# Results for crystals of space group P4/mmm: elastic constant C13, elastic constant C33, shear modulus and density

Calculations with PET-MAD-S 1.6 in UPET 0.3.1 give the elastic constant C13, elastic constant C33, shear modulus and density of 10 crystals of space group P4/mmm. The table collects the results. Such calculations do not settle whether these crystals can all be made. Some have only been described on paper.

```
crystal     C13 (GPa)  C33 (GPa)  shear modulus (GPa)  density (g/cm³)
Ba2HfNbO6       87.71        329                  104             7.52
TaNbN2         110.63        589                   74            11.71
NbSF2           18.16        339                   42             3.47
Sc2PBrCl2       13.44        188                   40             3.14
Zr2TiIn         71.06        125                   33             6.71
MgHgS2          53.08        111                   33             6.09
Sc2AlGaSb4      31.24        134                   24             5.57
Tl2IBr          10.12         40                   13             7.22
Rb2AgBiCl6      10.98         32                    8             3.63
Cs5ICl4          5.02         28                    6             3.51
```

The elastic constant C13 and the shear modulus tend to rise together. Where the elastic constant C13 is higher, the shear modulus is mostly higher too. Compare Zr2TiIn and NbSF2. The elastic constant C13 of Zr2TiIn is higher, at 71.06 GPa against 18.16 GPa. Yet its shear modulus is lower: 33 GPa against 42 GPa. Sc2AlGaSb4 and Sc2PBrCl2 also run against the tendency. With 31.24 GPa, the elastic constant C13 of Sc2AlGaSb4 is higher than the 13.44 GPa of Sc2PBrCl2. The shear modulus of Sc2AlGaSb4, at 24 GPa, is lower than that of Sc2PBrCl2, at 40 GPa. At the top of the range lies TaNbN2, with an elastic constant C13 of 110.63 GPa. At the bottom lies Cs5ICl4, with 5.02 GPa. The mean elastic constant C13 is 9.81 GPa among the 3 crystals that contain chlorine. It is 54.57 GPa among all other entries.